Below are 9 crystals that contain oxygen. For each one the table gives the formation energy, Poisson's ratio and elastic constant C44, as calculated with MACE-MPA-0 in MACE.

```
crystal        structure  formation energy (eV/atom)  Poisson's ratio  C44 (GPa)
TaPO5             P4/nmm                      −2.757            0.262      51.59
ScAl2Ga5O12           R3                      −2.474            0.301      81.84
Sr3SiO             Pm-3m                      −1.353            0.188      36.76
Sc3BiO6               R3                      −3.060            0.308      64.22
ZnO          zinc blende                      −1.567            0.355      64.56
Na3SbO4            P-43n                      −1.689            0.329       9.89
GdYO2                R3m                      −2.847            0.339      26.01
EuO            rock salt                      −2.931            0.239      59.99
SrSbNO2           I4/mcm                      −1.437            0.242      92.14
```

In this table, Poisson's ratio and formation energy show no clear relation to each other. For formation energy, the extremes are Sr3SiO (−1.353 eV/atom), with the highest value, and Sc3BiO6 (−3.060 eV/atom), with the lowest value. Despite nearly matching Poisson's ratio (0.239 for EuO, 0.242 for SrSbNO2), the two differ clearly in formation energy, with −2.931 eV/atom and −1.437 eV/atom.